The mean nearest-neighbour distance and surface energy of films with (111) faces

The table below collects the mean nearest-neighbour distance and surface energy of 15 films with (111) faces, all of them calculated with PET-OMat-S in UPET.

```
crystal     crystal structure    film  mean nearest-neighbour distance (Å)  surface energy (J/m²)
PbF2(111)            fluorite  17.0 Å                                2.530                    0.2
YPb3(111)          Cu3Au type  17.0 Å                                3.286                    0.3
PdSe2(111)               Pa-3   7.2 Å                                2.513                    0.6
Au(111)                   fcc  14.1 Å                                2.931                    0.6
IrSi2(111)           fluorite  16.4 Å                                2.457                    1.0
NiSi2(111)           fluorite  18.7 Å                                2.332                    1.1
CoSi2(111)           fluorite   6.2 Å                                2.294                    1.3
Nb3Sn(111)         Cu3Au type   4.8 Å                                2.791                    1.5
FePt3(111)         Cu3Au type   8.9 Å                                2.687                    1.6
VPt3(111)          Cu3Au type   6.8 Å                                2.721                    1.6
Fe3Pt(111)         Cu3Au type   4.3 Å                                2.543                    1.9
HfRh3(111)         Cu3Au type   6.8 Å                                2.731                    2.0
Ni(111)                   fcc   6.0 Å                                2.459                    2.1
FeNi3(111)         Cu3Au type   6.0 Å                                2.472                    2.1
Mo(111)                   bcc   4.5 Å                                2.457                    3.0
```

Among these crystals the mean nearest-neighbour distance is largest for YPb3(111), at 3.286 Å, and smallest for CoSi2(111), at 2.294 Å. The surface energy and the mean nearest-neighbour distance of these crystals do not appear to be related in any clear way.